### Calculated maximum atomic spin moment, change in volume per atom and maximum gap near the Fermi level for point defects in crystals that contain silicon

For 10 point defects in crystals that contain silicon, the maximum atomic spin moment, change in volume per atom and maximum gap near the Fermi level were calculated with r2SCAN using the unnamed code, and the results are given below.

| crystal | crystal structure | defect | max. spin moment of an atom (μB) | change in volume (%) | max. gap near the Fermi level (eV) |
|---|---|---|---|---|---|
| HfSiO4 | I4_1/amd | Ba-doped, cell of 48 atoms | 0.18 | 4.32 | 5.276 |
| ZnSiO3 | R-3 | In-doped, cell of 40 atoms | 0.10 | 3.76 | 3.903 |
| Si2N2O | Cmc2_1 | Co-doped, cell of 40 atoms | 2.97 | 1.48 | 3.211 |
| SiGeO4 | Cmmm | Ag-doped, −1.5% biaxial strain in the (001) plane, cell of 48 atoms | 0.33 | 1.92 | 2.767 |
| SiO2 | I-42d | 6.25% Fe | 3.10 | 0.24 | 2.534 |
| ZrSiO4 | I4_1/amd | Sb-doped, cell of 48 atoms | 0.27 | 0.51 | 2.534 |
| Ni2SiO4 | spinel | P-doped, cell of 56 atoms | 1.68 | 0.27 | 2.162 |
| SiC | wurtzite | Au-doped, cell of 72 atoms | 0.43 | 1.28 | 1.173 |
| In2Si2O7 | Fd-3m | As-doped, cell of 44 atoms | 0.22 | 5.18 | 1.037 |
| ZnAg2SiTe4 | I-4 | I-doped, cell of 40 atoms | 0.29 | 1.19 | 0.422 |

The largest change in volume per atom belongs to As-doped In2Si2O7, at 5.18 %, while SiO2 with 6.25% Fe has the smallest, at 0.24 %. Crystals with a larger change in volume per atom mostly have a smaller maximum atomic spin moment. Compared with Sb-doped ZrSiO4, Co-doped Si2N2O has a larger change in volume per atom (1.48 % against 0.51 %) but a larger maximum atomic spin moment (2.97 μB against 0.27 μB), which runs against the trend.